This entry collects the change in volume per atom, distance to the site's neighbours and substitution energy of 14 silver-doped crystals. All values come from PBE calculations run in VASP 6.6.1.

```
crystal,crystal structure,defect,change in volume (%),mean distance to neighbours (Å),substitution energy (eV)
ZnCdSeS,Pmm2,"Ag-doped, cell of 32 atoms",-0.7,2.576,1.69
Mg4SiGeO8,Ima2,"Ag-doped, cell of 28 atoms",3.5,2.253,6.56
TlBi2,P6/mmm,"Ag-doped, cell of 36 atoms",-1.2,3.617,0.54
Ca2Sn,Pnma,"Ag-doped, cell of 24 atoms",-3.6,3.093,0.82
HfPtSi,Pnma,"Ag-doped, cell of 24 atoms",0.7,2.557,2.34
PdIr2,I4/mmm,"Ag-doped, cell of 27 atoms",0.6,2.771,1.08
CdSiN2,R3m,"Ag-doped, cell of 28 atoms",-1.4,2.235,0.99
ZnGeN2,R3m,"Ag-doped, cell of 28 atoms",1.7,2.191,3.14
MgZnO2,P3m1,"Ag-doped, cell of 36 atoms",1.7,2.237,3.84
TaAl5CuW,P4/mmm,"Ag-doped, cell of 32 atoms",1.3,2.820,0.93
Au,fcc,"Ag-doped, cell of 27 atoms",-0.1,2.931,-0.19
Co3RhSi4,R3,"Ag-doped, +1.6% biaxial strain in the (0001) plane, cell of 32 atoms",0.9,2.659,3.17
ZrCd2,cubic Laves,"Ag-doped, cell of 24 atoms",-0.5,2.794,0.13
Mg2Zn3O5,R-3m,"Ag-doped, cell of 40 atoms",1.4,2.293,3.31
```

Sorting the table by substitution energy shows the change in volume per atom changing in the same direction in most cases, if not in all. Compare Ag-doped CdSiN2 with Ag-doped Au. The former has the higher substitution energy, 0.99 eV against -0.19 eV, but its change in volume per atom is smaller, -1.4 % against -0.1 %. Ag-doped ZnCdSeS and Ag-doped TaAl5CuW likewise run against the tendency, since Ag-doped ZnCdSeS combines the higher substitution energy of the two, 1.69 eV versus 0.93 eV, with a change in volume per atom of -0.7 % that is smaller than the 1.3 % found for Ag-doped TaAl5CuW. Separating out the 3 crystals that contain magnesium gives a mean substitution energy of 4.57 eV for that group and 1.33 eV for the remainder.